Crystals that contain molybdenum: calculated electronic permittivity, minimum optical phonon frequency, maximum zone-centre phonon frequency without LO shift and minimum direct gap

This table holds the electronic permittivity, minimum optical phonon frequency, maximum zone-centre phonon frequency without LO shift and minimum direct gap that I calculated for 8 crystals that contain molybdenum. The calculations were done with PBEsol in the unnamed plane-wave code.

| crystal | electronic relative permittivity | min. optical phonon at Γ (cm⁻¹) | max. phonon at Γ, no LO shift (cm⁻¹) | minimum direct gap (eV) |
|---|---|---|---|---|
| LiGaMo2O8 (P-1) | 3.84 | 73.86 | 975 | 3.45 |
| Ta2MoO8 (Cmm2) | 6.15 | −302.84 | 952 | 1.62 |
| Nb2MoO8 (Cmm2) | 6.12 | −280.80 | 936 | 1.74 |
| MoPb2O5 (C2/m) | 4.77 | 27.25 | 898 | 2.91 |
| Na2MoO4 (spinel) | 2.94 | 113.25 | 896 | 4.47 |
| MgMoO4 (I4_1/a) | 4.61 | 116.84 | 856 | 2.39 |
| ZnMoO4 (I4_1/a) | 5.59 | −76.14 | 849 | 1.79 |
| Ba2ZnMoO6 (Fm-3m) | 5.43 | 107.45 | 776 | 2.40 |

Of all the crystals, Ta2MoO8 has the highest electronic permittivity, at 6.15, and Na2MoO4 has the lowest, at 2.94. Sorting by electronic permittivity shows a tendency: the crystals with a higher electronic permittivity mostly have a smaller minimum direct gap. MoPb2O5 and MgMoO4 are an exception. MoPb2O5 has the higher electronic permittivity (4.77 against 4.61). Yet its minimum direct gap is larger, at 2.91 eV against 2.39 eV. Where the phonon table shows a negative frequency, the mode is in fact imaginary. This tells me the structure cannot remain stable in this form.